## Overview of formation energy, mean nearest-neighbour distance, density and band gap in crystals that contain zinc

This table collects calculated formation energy, mean nearest-neighbour distance, density and band gap for 15 crystals that contain zinc. The calculations used r2SCAN and were carried out in VASP.

```
crystal             formation energy (eV/atom)  mean nearest-neighbour distance (Å)  density (g/cm³)  band gap (eV)
LiZnC12 (P6/mmm)                         -0.02                                1.654             2.15          0.000
Ti3Zn2O8 (R-3m)                          -2.77                                1.950             4.59          2.369
Zn2CuO3 (P3m1)                           -1.26                                1.952             5.75          0.000
Zn3CoF8 (C2/m)                           -2.52                                2.015             4.86          1.955
MgZnSnO4 (Imma)                          -2.12                                2.021             5.52          2.150
ZnIn2SnN4 (Pm)                           -0.08                                2.072             6.66          0.000
MgZn2S3 (Cc)                             -1.20                                2.350             3.39          3.134
Zn2TeSe (Pmc2_1)                         -0.68                                2.506             5.48          1.602
ZnPbSeS (P3m1)                           -0.63                                2.552             5.75          0.800
TiZn2Ni (Heusler)                        -0.23                                2.576             7.49          0.000
Mg2ZnCd2Ni (F222)                        -0.11                                2.639             6.19          0.000
Zn3Hg3Te5S (P3m1)                        -0.34                                2.654             6.68          0.000
ZnSe (rock salt)                         -0.53                                2.661             6.36          0.000
Mg6Zn2Te7Se (Imm2)                       -0.83                                2.681             5.02          1.001
ZnHg5Te6 (P31m)                          -0.25                                2.766             7.39          0.000
```

As a rule, the band gap falls as the formation energy rises, although individual crystals deviate. Compare ZnPbSeS and Zn2CuO3: the formation energy is -0.63 eV/atom for ZnPbSeS and -1.26 eV/atom for Zn2CuO3, so ZnPbSeS has the higher formation energy. Its band gap is nevertheless larger, at 0.800 eV against 0.000 eV. At -0.02 eV/atom, the formation energy of LiZnC12 is the highest in the set. The formation energy of Ti3Zn2O8, -2.77 eV/atom, is the lowest. Averaged over the 3 crystals that contain oxygen, the formation energy is -2.05 eV/atom. For the rest of the table the mean is -0.62 eV/atom.